The table below lists the band gap and electron affinity of 10 films with (11-20) faces. All values were calculated with r2SCAN+D3(BJ) in GPAW 26.7.0. Before these calculations, the structures were relaxed with a different method, PBE.

| crystal | crystal structure | film | band gap (eV) | electron affinity (eV) |
|---|---|---|---|---|
| ZnCdTe2(11-20) | R3m | 9.0 Å | 1.9 | 3.617 |
| GaInAs2(11-20) | P3m1 | 6.3 Å | 1.1 | 4.346 |
| Al2CS(11-20) | R3m | 6.9 Å | 1.4 | 3.557 |
| GaIn2As3(11-20) | P3m1 | 8.6 Å | 1.2 | 4.026 |
| GaAlN2(11-20) | P3m1 | 4.8 Å | 1.9 | 3.727 |
| SiC(11-20) | wurtzite | 9.3 Å, H-capped | 3.3 | 2.001 |
| AlB2AsP2(11-20) | P3m1 | 3.5 Å | 1.8 | 4.064 |
| Al5Ga5Sb4As6(11-20) | – | 10 Å, Sb at the surface | 0.6 | 4.212 |
| LiGaSe2(11-20) | R3m | 4.1 Å | 3.0 | 3.542 |
| Cd2AsCl(11-20) | P3m1 | 4.5 Å | 2.1 | 3.606 |

The electron affinity is largest for GaInAs2(11-20) (4.346 eV) and smallest for SiC(11-20) (2.001 eV). Crystals with a larger electron affinity mostly have a smaller band gap, though this is a tendency and not a strict rule.

The trend does not hold for GaAlN2(11-20) and Al2CS(11-20). The electron affinity is 3.727 eV for GaAlN2(11-20) and 3.557 eV for Al2CS(11-20), while the band gap is 1.9 eV and 1.4 eV respectively, so the band gap of GaAlN2(11-20) is larger. Compare Al2CS(11-20) and LiGaSe2(11-20). Their electron affinities are almost equal, 3.557 eV and 3.542 eV, while the band gap is 1.4 eV for Al2CS(11-20) and 3.0 eV for LiGaSe2(11-20). The mean electron affinity is 4.051 eV for the 5 crystals that contain arsenic and 3.289 eV for all others.